Using ABINIT 10.8.3 and PBE, the Poisson's ratio, band gap and elastic constant C33 were calculated for 6 crystals of two elements, as listed in the table below.

| crystal | structure | Poisson's ratio | band gap (eV) | C33 (GPa) |
|---|---|---|---|---|
| HgSe | wurtzite | 0.352 | 0.00 | 68.87 |
| CdSe | wurtzite | 0.351 | 0.53 | 73.35 |
| LiAg2 | P-3m1 | 0.347 | 0.00 | 97.40 |
| AlN | wurtzite | 0.243 | 4.06 | 358.59 |
| SiGe | P-6m2 | 0.198 | 0.32 | 175.01 |
| SiC | P-6m2 | 0.171 | 0.60 | 511.24 |

Crystals with a higher elastic constant C33 mostly have a lower Poisson's ratio. AlN and SiGe go against this: AlN has an elastic constant C33 of 358.59 GPa and SiGe one of 175.01 GPa, but the Poisson's ratio is 0.243 for AlN and 0.198 for SiGe, so that of AlN is higher. HgSe has the highest Poisson's ratio in the table, at 0.352, and SiC the lowest, at 0.171.